Calculated change in volume per atom and distance to the site's neighbours of point defects in crystals that contain nickel

The table lists change in volume per atom and distance to the site's neighbours for 9 point defects in crystals that contain nickel, all calculated with PBEsol in the unnamed code.

```
crystal,crystal structure,defect,change in volume (%),mean distance to neighbours (Å)
CsNiCl3,P6_3/mmc,12.5% Cu,0.44,2.43
Fe3Ni13,P-6m2,"Co-doped, cell of 48 atoms",0.05,2.45
MnFeCo2Ni4,Pmm2,25% Cu,0.63,2.49
HfNi2Si2,I4/mmm,"Bi-doped, cell of 25 atoms",4.61,2.52
Ga5Ni,I4/mcm,"Co-doped, cell of 24 atoms",-0.53,2.53
TaCo3Ni3Mo,Amm2,"Ti-doped, cell of 32 atoms",-0.61,2.53
Fe5Co2Ni3,P2/m,20% Pt,5.29,2.55
InNi,P6/mmm,"Pb-doped, cell of 36 atoms",0.41,2.62
Ti6Ni16Ge7,Fm-3m,"Mo-doped, cell of 29 atoms",-0.35,2.90
```

At the top of the range, Mo-doped Ti6Ni16Ge7 reaches a distance to the site's neighbours of 2.90 Å. At the bottom stands CsNiCl3 with 12.5% Cu with 2.43 Å. Here, knowing the change in volume per atom of a crystal says little about its distance to the site's neighbours.